The formation energy and density of crystals that contain actinium from calculation

Here we turn to 9 crystals that contain actinium. Their formation energy and density, as listed in the table, come from calculations with PET-OMat-S performed in UPET 0.3.1.

```
crystal,structure,formation energy (eV/atom),density (g/cm³)
Ac2ZnPb,Heusler,-0.36,9.014
Ac4MgHgGe2,R-3m,-0.40,8.386
Ac3In,P6_3/mmc,-0.18,8.559
AcLa3,Cu3Au type,0.01,6.875
Ac2ZnHg,Heusler,-0.35,9.422
Ac4CuHgGe2,R-3m,-0.44,9.137
Ac2ZnSn,Heusler,-0.45,8.193
Ac3Si,P6_3/mmc,-0.05,8.596
Ac4LiHgGe2,R-3m,-0.42,8.419
```

Across these crystals, formation energy and density appear to vary independently of one another. No crystal in the table exceeds Ac2ZnHg in density (9.422 g/cm³), and none falls below AcLa3 (6.875 g/cm³).